Using SCAN in VASP 6.6.1, we obtained the net spin moment per atom and band gap of 6 crystals of two elements. The table shows them. Structural relaxation was done separately, with rev-vdW-DF2.

| crystal | structure | net moment per atom (μB) | band gap (eV) |
|---|---|---|---|
| CrBr3 | R-3 | 0.75 | 2.3 |
| MnI2 | C2/m | 0.00 | 2.2 |
| NiO | rock salt | 1.00 | 0.9 |
| FeTe2 | P6_3/mmc | 0.71 | 0.0 |
| CrS2 | CdI2 type | 0.72 | 0.0 |
| ReTe2 | CdI2 type | 0.42 | 0.0 |

In this table, band gap and net spin moment per atom show no clear relation.